For 11 crystals that contain oxygen, the band gaps listed here were obtained from calculations with LDA, carried out in GPAW 26.7.0. The crystal structures had previously been relaxed with r2SCAN, and these calculations were made on the relaxed structures. It should be understood that the mean atomic mass follows from the formula and is not a calculated result. Some of these crystals exist only on paper, and calculations of this type do not indicate whether all of them can be produced.

```
crystal	band gap (eV)	mean atomic mass (u)
SnPbBiSbCl2O4 (Cm)	1.589	79
ScTaPb2O6 (P4/mmm)	1.963	74
ZrTi2Pb3O9 (Cmmm)	2.013	64
Ba2TiNbO6 (P4/mmm)	0.000	51
TaAlO4 (C2/m)	4.007	45
Y2O3 (P2_1/m)	2.669	45
CdAgHCO3 (P-6m2)	1.375	40
LiGaO2 (Pna2_1)	3.321	27
Al6MoO12 (R-3)	2.392	24
Al2O3 (R-3c)	6.191	20
Al2SiO5 (Cmcm)	5.712	20
```

The values of band gap lie between 0.000 eV, found for Ba2TiNbO6, and 6.191 eV, found for Al2O3. As a rule, the mean atomic mass and the band gap move in opposite directions in this table, although individual crystals may depart from this. The tendency does not hold for ZrTi2Pb3O9 and CdAgHCO3. With a mean atomic mass of 64 u, ZrTi2Pb3O9 lies above CdAgHCO3 at 40 u, yet the band gap of ZrTi2Pb3O9 is larger, with 2.013 eV against 1.375 eV. The 4 crystals that contain aluminium have a mean band gap of 4.575 eV, while the remaining crystals have a mean of 1.847 eV.